Calculated refractive index, mean nearest-neighbour distance and static permittivity (method PBE+D3(BJ), code VASP 6.6.1) are tabulated for 10 crystals that contain lithium.

```
crystal	structure	long-wavelength refractive index	mean nearest-neighbour distance (Å)	static relative permittivity
LiI	rock salt	2.081	2.931	13.2
LiBr	rock salt	1.877	2.690	12.0
LiScBr4	Cmmm	2.038	2.630	15.5
LiCl	rock salt	1.738	2.518	11.0
LiCuBr2	P-4m2	2.019	2.483	5.9
LiSbO2	P4mm	2.391	1.993	14.9
Li2MgO2	P-3m1	1.741	1.947	8.5
LiHO	P2_1/m	1.635	1.297	17.9
LiH2N	P-42_1m	1.737	1.291	5.8
LiH2N	I-4	1.670	1.284	6.2
```

The mean nearest-neighbour distance ranges from 1.284 Å for LiH2N (I-4) to 2.931 Å for LiI. Where the refractive index is higher, the mean nearest-neighbour distance is usually larger too. The trend does not hold for LiSbO2 compared with LiBr. With a refractive index of 2.391 against 1.877, LiSbO2 still has the smaller mean nearest-neighbour distance, 1.993 Å against 2.690 Å.